In VASP, we ran PBE calculations on 20 films with (001) faces. The table holds the resulting surface energy and density of states near the Fermi level.

| crystal | crystal structure | film | surface energy (J/m²) | DOS within 0.2 eV of the Fermi level (states/eV per atom) |
|---|---|---|---|---|
| Ta4InTe4Se4(001) | F-43m | 5.6 Å | 0.277 | 0.7 |
| PdTeSe(001) | C2/m | 5.8 Å | 0.319 | 0.5 |
| TaTeS(001) | F-43m | 5.3 Å | 0.319 | 0.5 |
| MnS(001) | rock salt | 10.2 Å | 0.330 | 0.4 |
| KNiS2(001) | C2/c | 7.6 Å | 0.411 | 0.9 |
| Mg2Zn(001) | C2/c | 12.5 Å | 0.581 | 0.4 |
| SrSi(001) | Cmcm | 6.1 Å | 0.714 | 1.1 |
| Nb4N5(001) | I4/m | 4.3 Å | 1.137 | 0.2 |
| YNi(001) | Pnma | 5.5 Å | 1.203 | 0.6 |
| RhRuO4(001) | P2_1/c | 5.1 Å | 1.214 | 0.5 |
| ZrTi4N5(001) | I4/m | 4.3 Å | 1.263 | 0.5 |
| Ta4N5(001) | I4/m | 6.4 Å | 1.381 | 0.3 |
| Cu(001) | fcc | 16.3 Å | 1.422 | 0.3 |
| NiPdSi2(001) | P2_1/m | 11.9 Å | 1.640 | 0.4 |
| AlCo(001) | P2_13 | 9.2 Å | 2.126 | 1.2 |
| FeCo(001) | Imma | 4.0 Å | 2.160 | 0.8 |
| TaSi2(001) | Fddd | 10.8 Å | 2.224 | 0.7 |
| RhRu3(001) | Cmcm | 8.6 Å | 2.453 | 1.2 |
| TaNb2C3(001) | Immm | 4.8 Å | 3.103 | 0.6 |
| TiTa2C3(001) | Immm | 14.1 Å | 3.592 | 0.3 |

With 3.592 J/m², the surface energy of TiTa2C3(001) is the highest in this table. The surface energy of Ta4InTe4Se4(001), 0.277 J/m², is the lowest. The density of states near the Fermi level and the surface energy vary here without any evident relation to each other. If you split the table into the 3 crystals that contain tellurium and the rest, the mean surface energy is 0.305 J/m² for the first group and 1.586 J/m² for the second.